Surface energy and mean nearest-neighbour distance of films that contain oxygen

The table below lists 10 films that contain oxygen with their surface energy and mean nearest-neighbour distance, all calculated with PET-MAD-S 1.6+D3(BJ) in UPET.

| crystal | crystal structure | film | surface energy (J/m²) | mean nearest-neighbour distance (Å) |
|---|---|---|---|---|
| ZrO2(100) | Pca2_1 | 8.0 Å | 1.67 | 2.02 |
| LaLuO3(100) | Pnma | 8.8 Å | 1.45 | 2.18 |
| TaNO(001) | C2/m | 12.8 Å | 1.40 | 1.93 |
| Sr2ZrTiO6(100) | I4/m | 11.2 Å | 1.43 | 2.05 |
| SiO2(101) | P4_12_12 | 12.3 Å | 0.77 | 1.61 |
| BiVO4(001) | I4_1/a | 11.6 Å | 0.61 | 1.82 |
| GeSnO4(100) | Cmmm | 6.5 Å | 1.31 | 1.88 |
| Ag2O(111) | Pn-3m | 8.1 Å | 0.83 | 2.06 |
| KClO4(001) | Pnma | 7.3 Å | 0.24 | 1.67 |
| Ba2CaMoO6(110) | Fm-3m | 9.0 Å | 1.32 | 2.11 |

Crystals with a higher surface energy mostly have a larger mean nearest-neighbour distance as well, although this is a tendency rather than a strict rule. An exception appears with ZrO2(100) and Ba2CaMoO6(110). The mean nearest-neighbour distance of ZrO2(100) is smaller (2.02 Å, against 2.11 Å for Ba2CaMoO6(110)), even though ZrO2(100) has the higher surface energy (1.67 J/m², against 1.32 J/m²). The surface energy ranges from 0.24 J/m² for KClO4(001) up to 1.67 J/m² for ZrO2(100).